### Computed band gaps of crystals that contain chlorine

We calculated band gaps for 7 crystals that contain chlorine. The runs used LDA in SIESTA 5.4.2. Results are in the table. The crystal structures were relaxed beforehand with r2SCAN+D3(BJ). Unlike the other columns, mean atomic mass is not a calculated value. It is set by the formula.

```
crystal      structure  mean atomic mass (u)  band gap (eV)
AuCl3           P2_1/c                    76            0.9
BiTeCl          P6_3mc                   124            1.1
H5SeC9ClO          P-1                    14            1.1
H5C9SClO           P-1                    12            1.2
InSb2S4Cl         C2/m                    65            1.4
Hg3Bi2S2Cl8       C2/m                    91            2.9
ZnCdBr2Cl2          Cm                    68            3.0
```

There is no clear trend between the mean atomic mass and the band gap here. The band gap ranges from 0.9 eV for AuCl3 to 3.0 eV for ZnCdBr2Cl2.